Crystals of space group P4/mmm that contain chlorine compared by band gap and formation energy

This table covers 11 crystals of space group P4/mmm that contain chlorine and gives band gap and formation energy for each. The values come from PBE calculations run in VASP. PBE usually gives band gaps below the measured values.

| crystal | band gap (eV) | formation energy (eV/atom) |
|---|---|---|
| Ag6IClO2 | 0.000 | -0.12 |
| MgCuPCl | 0.000 | -0.38 |
| Zn2SnPCl3 | 0.000 | -0.55 |
| MnCrTl2Cl6 | 0.000 | -1.04 |
| Rb2AgBiCl6 | 0.000 | -1.29 |
| Na6BrClO2 | 1.946 | -1.44 |
| Cs2BaPbCl6 | 2.855 | -1.91 |
| Cs3K2Cl5 | 4.896 | -1.92 |
| CsCaI2Cl | 3.920 | -1.92 |
| CsBaI2Cl | 3.701 | -1.94 |
| CsSrI2Cl | 3.857 | -1.95 |

Going down a group gives CsCaI2Cl 3.920 eV, CsSrI2Cl 3.857 eV, CsBaI2Cl 3.701 eV. The band gap goes down every time. Sort the rows by formation energy, and the band gap mostly falls. Compare Cs3K2Cl5 with CsSrI2Cl. The formation energy is -1.92 eV/atom for Cs3K2Cl5 and -1.95 eV/atom for CsSrI2Cl. The band gap is 4.896 eV and 3.857 eV. So Cs3K2Cl5 has the higher formation energy and yet the larger band gap. Cs2BaPbCl6 and Cs3K2Cl5 match in formation energy (-1.91 eV/atom, -1.92 eV/atom) but not in band gap (2.855 eV, 4.896 eV). Split the table. The 5 crystals that contain caesium average 3.846 eV in band gap, the remaining ones 0.324 eV.